## Calculated distance to the site's neighbours, substitution energy, change in volume per atom and maximum gap near the Fermi level for boron-doped crystals

The table below lists the calculated distance to the site's neighbours, substitution energy, change in volume per atom and maximum gap near the Fermi level of 8 boron-doped crystals. All values were obtained with PBE in VASP.

| crystal | crystal structure | defect | mean distance to neighbours (Å) | substitution energy (eV) | change in volume (%) | max. gap near the Fermi level (eV) |
|---|---|---|---|---|---|---|
| Si3SnC4 | P-43m | B-doped, cell of 32 atoms | 2.0396 | 1.4 | 1.230 | 1.103 |
| Si3Sn2C5 | P3m1 | B-doped, cell of 30 atoms | 2.0191 | 1.2 | 1.240 | 1.230 |
| SiC | I-4m2 | B-doped, −1.2% biaxial strain in the (001) plane, cell of 32 atoms | 1.7481 | 2.2 | −1.112 | 1.302 |
| Si5SnC6 | R3 | B-doped, cell of 24 atoms | 2.0273 | 1.5 | 1.862 | 2.106 |
| Si3Ge3N8 | R3 | B-doped, cell of 28 atoms | 1.6288 | 2.7 | −2.413 | 2.782 |
| GaAlN2 | Pmc2_1 | B-doped, cell of 32 atoms | 1.6680 | 0.3 | −3.737 | 3.003 |
| CaCN2 | R-3m | B-doped, cell of 32 atoms | 1.3377 | 1.1 | 0.326 | 3.430 |
| Si2N2O | Cmc2_1 | B-doped, cell of 30 atoms | 1.5635 | 3.0 | −2.518 | 4.807 |

As a rule, though not without exceptions, the maximum gap near the Fermi level falls as the distance to the site's neighbours rises. One departure from the rule concerns B-doped Si5SnC6 and B-doped Si3Sn2C5. Although B-doped Si5SnC6 has the larger distance to the site's neighbours (2.0273 Å, compared with 2.0191 Å), its maximum gap near the Fermi level of 2.106 eV is larger than the 1.230 eV of B-doped Si3Sn2C5. The defect energies apply to neutral defects, with atoms exchanged with the pure elements.